Here we compare 10 crystals that contain hafnium. For each one the table gives the elastic constant C33, Drude plasma energy and Debye temperature. The values come from PBE calculations in VASP 6.6.1.

```
crystal  structure  C33 (GPa)  Drude plasma energy (eV)  elastic Debye temperature (K)
HfTa2C3      P-3m1     537.71                      6.05                            574
HfTi2N3     I4/mmm     512.77                      6.51                            678
HfMoCN        P3m1     729.10                      3.45                            572
Hf2TaC3     I4/mmm     590.97                      5.52                            566
Hf2Zn       I4/mmm     137.36                      4.25                            267
Hf2TiC3     I4/mmm     506.01                      3.17                            597
ZrHfN2       P-6m2     529.31                      4.87                            554
HfTi2N3      P-3m1     459.23                      6.48                            681
HfB2        P6/mmm     453.85                      4.72                            709
HfTi2C3     I4/mmm     507.42                      3.00                            701
```

We find no clear link between the elastic constant C33 and the Drude plasma energy in these crystals. The Drude plasma energy of HfTi2N3 (I4/mmm) is 6.51 eV. This is the highest value here. The lowest value belongs to HfTi2C3, at 3.00 eV.